We report the mean nearest-neighbour distance and density of 8 crystals of three elements. All values were obtained from PBE+D3 calculations performed with CP2K.

| crystal | structure | mean nearest-neighbour distance (Å) | density (g/cm³) |
|---|---|---|---|
| CaCdCl4 | C2/m | 2.6912 | 3.1 |
| B2PN | P-4m2 | 1.7337 | 3.2 |
| Mg2CdP2 | P-4m2 | 2.6114 | 3.7 |
| MgZnBr4 | Cmmm | 2.6189 | 4.2 |
| GaIn3Sb4 | P-43m | 2.7654 | 5.5 |
| Sb2TeS2 | I4/mmm | 2.8807 | 5.6 |
| GeSn3C2 | Cm | 2.2983 | 6.2 |
| ZnSnN2 | P3m1 | 2.0661 | 6.2 |

A comparison of the density with the mean nearest-neighbour distance yields no discernible pattern across this set.